# Calculated mean nearest-neighbour distance, formation energy and density for crystals of three elements

Here are 19 crystals of three elements, and for each one we've got the mean nearest-neighbour distance, formation energy and density, computed with PET-OMAD-S using UPET 0.3.1.

| crystal | mean nearest-neighbour distance (Å) | formation energy (eV/atom) | density (g/cm³) |
|---|---|---|---|
| GaAlAs2 (P-4m2) | 2.457 | -0.37 | 4.5 |
| Lu2Sc2Si3 (P-6m2) | 2.614 | -0.34 | 5.0 |
| ZrInC2 (P2/m) | 2.322 | 0.39 | 7.2 |
| Bi4Te3Se3 (Pm) | 2.869 | -0.26 | 7.8 |
| WMoSi4 (P2) | 2.554 | -0.48 | 8.2 |
| K10N3Cl (P-6m2) | 2.862 | 0.16 | 1.6 |
| Pb3SeS2 (Cmmm) | 2.963 | -0.54 | 7.9 |
| LaRu4Sb12 (Im-3) | 2.659 | -0.35 | 8.4 |
| Zr2HfN3 (Cm) | 2.250 | -1.93 | 9.6 |
| CdGeP2 (Cm) | 2.359 | 0.04 | 4.5 |
| ZrHf4C5 (C2/m) | 2.303 | -0.99 | 11.6 |
| InSbS2 (R-3m) | 2.829 | -0.30 | 5.3 |
| Ge5SnC6 (Cm) | 1.983 | 0.47 | 6.1 |
| LaLuB12 (Fm-3m) | 1.830 | -0.26 | 5.3 |
| NbV4Mo (F-43m) | 2.611 | -0.01 | 7.6 |
| HfPdPb (half-Heusler) | 2.757 | -0.47 | 12.7 |
| Zr3RuN4 (P-6m2) | 2.225 | -1.15 | 8.0 |
| Hf5SiN8 (F-43m) | 1.995 | -1.59 | 10.0 |
| SiGe5N8 (I-4) | 1.807 | -0.32 | 5.4 |

The highest formation energy in the table belongs to Ge5SnC6, at 0.47 eV/atom, and the lowest to Zr2HfN3, at -1.93 eV/atom. Crystals with a higher formation energy mostly have a lower density. NbV4Mo and GaAlAs2 don't follow the trend. The formation energy of NbV4Mo is -0.01 eV/atom, that of GaAlAs2 -0.37 eV/atom, yet NbV4Mo has the higher density: 7.6 g/cm³ against 4.5 g/cm³. Take the 4 crystals that contain hafnium: mean formation energy -1.25 eV/atom. The others: mean formation energy -0.22 eV/atom.